For 11 crystals of the CsCl type we calculated the Drude plasma energy and maximum zone-centre phonon frequency without LO shift with PBEsol, using VASP 6.6.1, and the results are collected in the table below.

```
crystal	Drude plasma energy (eV)	max. phonon at Γ, no LO shift (cm⁻¹)
MnRh	6.04	233
MnPt	6.79	205
VRu	6.04	91
BaZn	5.08	108
AlNi	7.27	303
AuIr	7.44	177
TaNb	9.22	197
LuMg	4.67	226
FeNi	6.79	214
ScCd	4.16	178
ZrOs	5.17	186
```

Sorting the crystals by maximum zone-centre phonon frequency without LO shift gives no clear ordering of the Drude plasma energy. Across the table, the maximum zone-centre phonon frequency without LO shift ranges from 91 cm⁻¹ for VRu to 303 cm⁻¹ for AlNi. A similar maximum zone-centre phonon frequency without LO shift, 177 cm⁻¹ for AuIr and 178 cm⁻¹ for ScCd, does not mean a similar Drude plasma energy here: the values are 7.44 eV and 4.16 eV.